Formation energy, mean nearest-neighbour distance and density of crystals of 5 elements

The table gives formation energy, mean nearest-neighbour distance and density for 12 crystals of 5 elements, calculated with PBEsol in VASP. The mean atomic mass is not a calculated result but follows from the formula.

| crystal | structure | mean atomic mass (u) | formation energy (eV/atom) | mean nearest-neighbour distance (Å) | density (g/cm³) |
|---|---|---|---|---|---|
| Ca2Si2As2PBr3 | Cm | 56 | -0.701 | 2.52 | 3.540 |
| MgZn2Al2Si3N8 | Pm | 25 | -1.047 | 1.81 | 4.032 |
| CsRbInAgBr6 | F-43m | 92 | -1.265 | 2.93 | 4.737 |
| YSc3In2B3N9 | P31m | 34 | -0.806 | 1.82 | 5.101 |
| Mg2ZnHgTe3S | Pmm2 | 91 | -0.610 | 2.58 | 5.165 |
| AlGaIn4Sb4As2 | Cm | 99 | -0.116 | 2.61 | 5.436 |
| Na4Ag4Te2SeS | I4mm | 74 | -0.542 | 2.83 | 5.468 |
| SrLi2TaNbO7 | Cmmm | 41 | -2.842 | 2.03 | 5.745 |
| Cd2CuAg3Ge2Te8 | C2 | 111 | -0.111 | 2.64 | 6.069 |
| BaSrNiAsO6 | F-43m | 45 | -1.860 | 2.07 | 6.522 |
| Al8CoRh2IrRu4 | Cmmm | 67 | -0.808 | 2.55 | 8.615 |
| In4Ni3Cu2Ag2Pd5 | Cm | 94 | -0.223 | 2.66 | 10.538 |

At the ends of the formation energy range stand SrLi2TaNbO7, with -2.842 eV/atom, and Cd2CuAg3Ge2Te8, with -0.111 eV/atom. Crystals with a higher mean atomic mass mostly have a higher formation energy as well. An exception is CsRbInAgBr6. Its mean atomic mass, 92 u, is higher than that of Ca2Si2As2PBr3, 56 u, but its formation energy, -1.265 eV/atom, is lower than the -0.701 eV/atom of Ca2Si2As2PBr3. Not all of these crystals are necessarily possible to make, which these calculations cannot show, and some exist only on paper.